Here we look at 13 crystals of three elements. Their effective electron mass and effective hole mass, given in the table, come from calculations with r2SCAN carried out in VASP 6.6.1.

| crystal | structure | electron mass (mₑ) | hole mass (mₑ) |
|---|---|---|---|
| Cs4Te5Se | Cm | 0.4 | 2.18 |
| ZrGeO4 | Pmmn | 0.3 | 1.66 |
| KICl2 | R-3m | 1.1 | 1.34 |
| Zr2SO3 | Pmn2_1 | 0.5 | 1.26 |
| HfTiO4 | Pc | 1.9 | 1.25 |
| SrSeS | Cmme | 0.8 | 0.84 |
| Ga6InN7 | R3m | 0.1 | 0.58 |
| Sc4InN5 | I4/mmm | 0.3 | 0.39 |
| Sc3Al2N5 | I4/mmm | 0.3 | 0.34 |
| AlGa2P3 | P6_3mc | 0.3 | 0.32 |
| Al3Sb2As | I-4m2 | 0.2 | 0.21 |
| GaIn3P4 | Amm2 | 0.1 | 0.19 |
| In8AsP7 | Cm | 0.1 | 0.15 |

Among the crystals, 3 contain oxygen. Their mean effective electron mass is 0.9 mₑ, against 0.4 mₑ for the others. There is a general tendency for the effective hole mass to be larger in crystals whose effective electron mass is larger, even if not every pair follows it. HfTiO4 and Cs4Te5Se go against this tendency. HfTiO4 has the larger effective electron mass (1.9 mₑ against 0.4 mₑ), yet its effective hole mass is smaller: 1.25 mₑ against 2.18 mₑ.